# Point defects in crystals that contain silicon and their calculated change in volume per atom and distance to the site's neighbours

For 12 point defects in crystals that contain silicon we calculated the change in volume per atom and distance to the site's neighbours with PBEsol, using VASP 6.6.1, and the results are collected in the table below.

| crystal | crystal structure | defect | change in volume (%) | mean distance to neighbours (Å) |
|---|---|---|---|---|
| HfSi2N4 | Imma | 25% Sb | 12.904 | 2.11 |
| MnCo2Si | Heusler | Zn-doped, cell of 32 atoms | 0.128 | 2.47 |
| SiGeSnN4 | Cm | In-doped, cell of 28 atoms | 0.285 | 2.16 |
| PdPtSiGe | Pm | 25% Ga | -0.622 | 2.66 |
| Si | R-3 | 3.12% C, −1% biaxial strain in the (0001) plane | -1.404 | 1.99 |
| CaSi | Cmcm | 6.25% Ga | 0.724 | 2.50 |
| Si4Ge3Sn | P3m1 | In-doped, cell of 32 atoms | -0.239 | 2.52 |
| Si2GeC | P-4m2 | 12.5% Bi | 2.459 | 2.55 |
| Si5SnC6 | P3m1 | Bi-doped, cell of 48 atoms | 2.698 | 2.18 |
| Si4GeC5 | Imm2 | 25% B | -6.903 | 1.73 |
| CoNiSiGe | Pmm2 | 12.5% Cu | 0.810 | 2.45 |
| Pt2Si | P31m | Sb-doped, cell of 27 atoms | 3.028 | 2.65 |

Sorting the crystals by distance to the site's neighbours gives no clear ordering of the change in volume per atom. At one end of the range sits HfSi2N4 with 25% Sb, whose change in volume per atom is 12.904 %, and at the other end sits Si4GeC5 with 25% B, with -6.903 %.